Mean nearest-neighbour distance and effective electron mass for a set of crystals that contain bromine

The table below gives calculated values of the mean nearest-neighbour distance and effective electron mass for 7 crystals that contain bromine. All calculations used PBE+D3(BJ) as implemented in the unnamed code.

```
crystal      structure  mean nearest-neighbour distance (Å)  electron mass (mₑ)
TaNbBr5Cl3          P1                                 2.48                 1.9
NbBr5             I4/m                                 2.51                 1.0
Be2I3Br             Cm                                 2.30                 0.9
Al2SbBr             Cm                                 2.58                 0.5
InCuBr4           P2/m                                 2.67                 0.4
Zn3CdBr2Cl6       P3m1                                 2.55                 0.4
Bi4I3Br             Cm                                 3.05                 0.2
```

TaNbBr5Cl3 shows the largest effective electron mass in the set, 1.9 mₑ, and Bi4I3Br the smallest, 0.2 mₑ. Crystals with a larger mean nearest-neighbour distance tend to have a smaller effective electron mass. One departure from this trend involves TaNbBr5Cl3 and Be2I3Br: although the mean nearest-neighbour distance of TaNbBr5Cl3 is larger (2.48 Å versus 2.30 Å), its effective electron mass, 1.9 mₑ, is larger than that of Be2I3Br, 0.9 mₑ. Similar mean nearest-neighbour distances do not guarantee similar effective electron masses: TaNbBr5Cl3 and NbBr5 have mean nearest-neighbour distances of 2.48 Å and 2.51 Å but effective electron masses of 1.9 mₑ and 1.0 mₑ.